Here you will find 14 films with (110) faces, each with its density of states near the Fermi level, mean nearest-neighbour distance and surface energy. None of these values are measured. They come from r2SCAN calculations run in the unnamed plane-wave code.

| crystal | crystal structure | film | DOS within 0.2 eV of the Fermi level (states/eV per atom) | mean nearest-neighbour distance (Å) | surface energy (J/m²) |
|---|---|---|---|---|---|
| LaAs(110) | rock salt | 11.0 Å | 0.3 | 3.014 | 1.242 |
| LiAg(110) | CsCl type | 8.9 Å | 0.3 | 2.713 | 0.678 |
| LaC2(110) | I4/mmm | 16.8 Å | 0.3 | 1.740 | 0.665 |
| In(110) | I4/mmm | 14.6 Å | 0.4 | 3.252 | 0.355 |
| CuSn4(110) | Ccce | 5.6 Å | 0.4 | 2.679 | 0.345 |
| LiGaAu(110) | half-Heusler | 10.6 Å | 0.4 | 2.556 | 0.681 |
| GaIn(110) | CsCl type | 10.0 Å | 0.4 | 3.007 | 0.327 |
| ZrAg5(110) | P4/mmm | 8.3 Å | 0.6 | 2.870 | 1.196 |
| LaPt2Si2(110) | P4/nmm | 6.4 Å | 0.6 | 2.563 | 1.336 |
| WMoN(110) | P2/m | 7.4 Å | 0.6 | 2.096 | 2.470 |
| LiNi2Sn(110) | Heusler | 10.6 Å | 0.6 | 2.497 | 1.113 |
| Mo(110) | bcc | 11.2 Å | 0.7 | 2.652 | 3.077 |
| ZrOs(110) | CsCl type | 7.0 Å | 0.9 | 2.776 | 2.635 |
| Th3LaZn2(110) | Fmm2 | 7.3 Å | 1.0 | 2.990 | 1.144 |

Of the crystals listed, In(110) has the largest mean nearest-neighbour distance (3.252 Å) and LaC2(110) the smallest (1.740 Å). We see no clear connection between the surface energy and the mean nearest-neighbour distance of these crystals. The surface energy is almost the same for LiAg(110) (0.678 J/m²) and LaC2(110) (0.665 J/m²), yet the mean nearest-neighbour distance differs clearly, 2.713 Å against 1.740 Å.